The table below lists the Debye temperature, longitudinal speed of sound, lattice parameter b and mean nearest-neighbour distance of 9 crystals of space group P2/m that contain nitrogen, all calculated with PET-OMat-S in UPET.

```
crystal,elastic Debye temperature (K),longitudinal speed of sound (km/s),b (Å),mean nearest-neighbour distance (Å)
Zr7HfN8,581.5,7.17,3.2430,2.2811
ZrHf5N6,477.0,5.84,3.2116,2.2543
Sc7AlN8,865.1,9.64,3.1601,2.2170
HfNb2WN4,406.5,5.92,3.1531,2.2061
HfTiN2,571.2,6.72,3.1248,2.1686
Sc2AlGa3N6,676.4,7.80,3.0754,2.1308
HfTi7N8,742.1,8.48,3.0395,2.1245
HfV7N8,669.9,7.80,2.9657,2.0401
NbMo3N4,731.8,8.29,2.8701,2.1822
```

Of all the crystals listed, Zr7HfN8 has the largest mean nearest-neighbour distance and HfV7N8 the smallest mean nearest-neighbour distance: 2.2811 Å and 2.0401 Å, respectively. Going up in lattice parameter b, the mean nearest-neighbour distance mostly goes up as well: a larger lattice parameter b tends to come with a larger mean nearest-neighbour distance. One exception is Sc2AlGa3N6 compared with NbMo3N4: the lattice parameter b of Sc2AlGa3N6 is larger (3.0754 Å against 2.8701 Å), but its mean nearest-neighbour distance is smaller, at 2.1308 Å against 2.1822 Å.